The 9 crystals of three elements in the table are listed with their densities of states near the Fermi level. These were obtained from calculations with r2SCAN+rVV10 in VASP 6.6.1. The structures used here are those relaxed with PBE. The mean atomic mass requires no calculation beyond the formula.

| crystal | mean atomic mass (u) | DOS within 0.2 eV of the Fermi level (states/eV per atom) |
|---|---|---|
| CaGa2C2 (P2/m) | 40.7 | 0.31 |
| VSbC2 (P6_3mc) | 49.2 | 0.56 |
| TiSiGe (Fdd2) | 49.5 | 0.34 |
| WSiC2 (P6_3mc) | 59.0 | 0.43 |
| LaRhSi3 (I4mm) | 65.2 | 0.34 |
| TaNbN2 (P3m1) | 75.5 | 0.23 |
| ZrHf3N4 (Imm2) | 85.3 | 0.24 |
| NiCuSn2 (P-3m1) | 89.9 | 0.38 |
| TaWN2 (P3m1) | 98.2 | 0.58 |

In this table, the density of states near the Fermi level and the mean atomic mass show no clear relation. The highest density of states near the Fermi level belongs to TaWN2 (0.58 states/eV per atom), the lowest density of states near the Fermi level to TaNbN2 (0.23 states/eV per atom).